### Outward shift of the neighbours and defect formation energy of silicon vacancies in crystals that contain carbon

The table holds calculated outward shift of the neighbours and defect formation energy for 6 silicon vacancies in crystals that contain carbon. The method was PET-OMat-S, and the program was UPET 0.3.1.

```
crystal	crystal structure	defect	mean outward shift of neighbours (Å)	defect formation energy (eV)
Si7Ge2C5	Cm	Si vacancy (site 7 of 7), cell of 27 atoms	0.38	0.59
Si7SnC8	Cm	Si vacancy (site 3 of 7), cell of 31 atoms	0.44	6.65
SiC	P6_3mc	Si vacancy (site 2 of 3), cell of 47 atoms	0.20	7.02
TiWSi3C5	P3m1	Si vacancy (site 3 of 3), cell of 39 atoms	0.19	4.86
Si5PbC6	Cm	Si vacancy (site 4 of 5), cell of 23 atoms	0.23	5.64
Si2GeC	Pmm2	Si vacancy (next to 2 C), cell of 31 atoms	0.29	1.62
```

The Si vacancy in SiC has the highest defect formation energy in the table, 7.02 eV. The lowest defect formation energy belongs to the Si vacancy in Si7Ge2C5, with 0.59 eV. Sort the crystals by outward shift of the neighbours. The defect formation energy then rises and falls without a clear trend.

The defect energies are for neutral defects. Atoms that are added or removed are exchanged with the pure elements.